This table holds the net spin moments per atom of 11 crystals of space group P3 that contain oxygen. The numbers come from r2SCAN calculations run in VASP. The crystal structures were relaxed beforehand with another method, PBE+U. Note the difference: the mean atomic mass is not computed. It is fixed by the formula.

| crystal | net moment per atom (μB) | mean atomic mass (u) |
|---|---|---|
| Na13LiMn2O9 | 0.40 | 22.4 |
| Na11Mn2Ag3O9 | 0.40 | 33.2 |
| K14MnNiO9 | 0.28 | 32.2 |
| K3Na11Co2O9 | 0.24 | 25.3 |
| La3Fe5SiO14 | 0.22 | 41.2 |
| MnAg2I6O18 | 0.11 | 48.9 |
| Fe4GeO7 | 0.08 | 34.0 |
| Li2CrI6O18 | 0.07 | 41.3 |
| NiI3O9 | 0.07 | 44.9 |
| Mn2Ag14O9 | 0.00 | 70.6 |
| Mn2Tl14O9 | 0.00 | 124.6 |

The mean net spin moment per atom is 0.35 μB for the 3 crystals that contain sodium. It is 0.10 μB for the remaining crystals. As a rule, a larger net spin moment per atom comes with a lower mean atomic mass. There may be exceptions. Compare Na11Mn2Ag3O9 (net spin moment per atom 0.40 μB, mean atomic mass 33.2 u) with K3Na11Co2O9 (net spin moment per atom 0.24 μB, mean atomic mass 25.3 u). Na11Mn2Ag3O9 has the larger net spin moment per atom, yet the higher mean atomic mass.